The table below lists the change in volume per atom and density of states near the Fermi level of 13 point defects in crystals that contain cobalt, calculated at the PBE level with VASP.

| crystal | crystal structure | defect | change in volume (%) | DOS within 0.4 eV of the Fermi level (states/eV per atom) |
|---|---|---|---|---|
| CoSi2 | fluorite | 25% Pd | 5.957 | 0.33 |
| ZrHfCo4Si4 | P4/mmm | 25% Al | 4.024 | 0.41 |
| CoNi4Si10 | I4/mmm | 10% As | 3.020 | 0.32 |
| YGa5Co | P4/mmm | Sr-doped, cell of 28 atoms | 2.074 | 0.35 |
| V3Co4MoSi4 | P-43m | 25% Ga | 1.308 | 0.09 |
| Al6CoAg3 | P3m1 | Cd-doped, cell of 30 atoms | 1.241 | 0.24 |
| MnCo2Ge | Heusler | 6.25% Ni | 0.497 | 0.41 |
| Co6WMo | P-6m2 | 5.56% Ni | 0.117 | 0.91 |
| Mn2FeCo | P4mm | 12.5% Ni | 0.115 | 1.09 |
| LiCo2 | P6_3/mmc | 12.5% Ni | 0.114 | 1.02 |
| Co | fcc | 12.5% Ni | -0.033 | 1.14 |
| Al4CoRu | R-3m | 6.25% Ge | -0.215 | 0.53 |
| Al2Co | P2/m | Si-doped, cell of 24 atoms | -0.701 | 0.54 |

- On the whole, crystals with a larger change in volume per atom have a lower density of states near the Fermi level.
- Compare ZrHfCo4Si4 with 25% Al with Cd-doped Al6CoAg3: change in volume per atom 4.024 % against 1.241 %, density of states near the Fermi level 0.41 states/eV per atom against 0.24 states/eV per atom. Here the larger change in volume per atom comes with a higher density of states near the Fermi level, contrary to the tendency.
- The comparison of CoSi2 with 25% Pd with V3Co4MoSi4 with 25% Ga also runs counter to the pattern. The change in volume per atom is larger for CoSi2 with 25% Pd (5.957 % against 1.308 %), whereas the density of states near the Fermi level of CoSi2 with 25% Pd is higher (0.33 states/eV per atom against 0.09 states/eV per atom).
- At the top of the range for change in volume per atom is CoSi2 with 25% Pd, with 5.957 %. At the bottom is Si-doped Al2Co, with -0.701 %.
- Averaged over the 4 crystals that contain silicon, the change in volume per atom is 3.577 %. For the others the mean is 0.357 %.